We consider 16 films that contain silicon. Their work function and density of states near the Fermi level were calculated with VASP at the r2SCAN level and are listed below. The geometries entering these calculations come from an earlier relaxation with PBEsol.

| crystal | crystal structure | film | work function (eV) | DOS within 0.2 eV of the Fermi level (states/eV per atom) |
|---|---|---|---|---|
| BaPtSi3(100) | I4mm | 8.8 Å | 3.700 | 0.40 |
| WSi2(101) | – | 9 Å, Si at the surface | 5.090 | 0.41 |
| Ni2SiGe(010) | P2_1/m | 5.1 Å | 4.671 | 0.43 |
| TiSi2(001) | Cmcm | 5.3 Å | 4.494 | 0.43 |
| TiTaSi4(110) | C2/m | 10.2 Å | 3.572 | 0.45 |
| ZrCuSi2(100) | P4/nmm | 7.3 Å | 4.366 | 0.51 |
| TiWSi4(010) | Amm2 | 8.4 Å | 4.674 | 0.53 |
| WSiGe(001) | – | 12 Å, Ge at the surface | 4.318 | 0.56 |
| Zr3Ru2WSi3(010) | Amm2 | 11.8 Å | 3.973 | 0.57 |
| HfTiSi2(100) | Pmn2_1 | 3.7 Å | 4.179 | 0.57 |
| YRu2Si2(100) | I4/mmm | 6.2 Å | 4.417 | 0.62 |
| HfSi2(100) | Cmcm | 5.5 Å | 4.640 | 0.65 |
| TiSiGe(001) | P2/c | 6.5 Å | 4.051 | 0.68 |
| TaWSi2Ge2(010) | Amm2 | 4.6 Å | 4.498 | 0.73 |
| ZrHfCo4Si4(010) | C2/m | 7.4 Å | 4.580 | 0.90 |
| TiCoSi(001) | Pnma | 10.2 Å | 3.749 | 0.96 |

The density of states near the Fermi level ranges from 0.40 states/eV per atom for BaPtSi3(100) to 0.96 states/eV per atom for TiCoSi(001). Sorting the crystals by density of states near the Fermi level gives no recognizable order in the work function. Of the crystals in the table, 3 contain hafnium. Their mean density of states near the Fermi level is 0.71 states/eV per atom, and that of the others 0.56 states/eV per atom.